## Worked example on point defects in crystals that contain phosphorus: maximum gap near the Fermi level and maximum shift of a host atom

Using VASP with r2SCAN, the maximum gap near the Fermi level and maximum shift of a host atom were calculated for each of 8 point defects in crystals that contain phosphorus, and the table records the results.

```
crystal    crystal structure                                     defect  max. gap near the Fermi level (eV)  max. shift of a host atom (Å)
B2PN                   P-4m2                B vacancy, cell of 31 atoms                               0.475                          0.298
Ga2InP3                 P3m1           O interstitial, cell of 25 atoms                               1.353                          0.465
B6P                     R-3m  B vacancy (next to 6 B), cell of 27 atoms                               0.737                          0.257
Al3As2P                I-4m2          Al interstitial, cell of 31 atoms                               1.533                          0.160
Al3AsPN                 Imm2         Al-on-P antisite, cell of 30 atoms                               0.491                          0.286
OsP2                    Pnnm                P vacancy, cell of 23 atoms                               0.573                          0.315
B6PN5                     R3          B-on-P antisite, cell of 48 atoms                               2.925                          0.107
AlIn6As6P                 Cm           P interstitial, cell of 29 atoms                               0.462                          0.936
```

As a rule, though not without exceptions, the crystals with the larger maximum gap near the Fermi level were those with the smaller maximum shift of a host atom. One exception was the O interstitial in Ga2InP3. Its maximum gap near the Fermi level of 1.353 eV was larger than the 0.491 eV of the Al-on-P antisite in Al3AsPN, but its maximum shift of a host atom of 0.465 Å was larger than the 0.286 Å of the Al-on-P antisite in Al3AsPN. Reading down the column, we found the largest maximum shift of a host atom for the P interstitial in AlIn6As6P (0.936 Å) and the smallest maximum shift of a host atom for the B-on-P antisite in B6PN5 (0.107 Å).